Crystals of space group I4/mmm: volume per atom and Poisson's ratio

The table lists 7 crystals of space group I4/mmm with their volume per atom and Poisson's ratio, calculated with PET-OMat-S+D3(BJ) in UPET.

```
crystal,volume per atom (Å³),Poisson's ratio
Cs5Sr2Sb3,47.8,0.2724
Cs2Ca2BrCl5,32.3,0.2705
Cs5Sr2Bi3,50.3,0.2651
Cs2Ca2Br5Cl,35.9,0.2614
Sc2InN3,11.7,0.2261
Mg4ZnO5,9.5,0.2222
Sc2AlN3,10.4,0.1957
```

The volume per atom and the Poisson's ratio tend to increase together. An exception is Cs5Sr2Bi3: its volume per atom is larger than that of Cs5Sr2Sb3 (50.3 Å³ against 47.8 Å³), yet its Poisson's ratio is lower (0.2651 against 0.2724). The 4 crystals that contain caesium have a mean Poisson's ratio of 0.2673, the others one of 0.2147.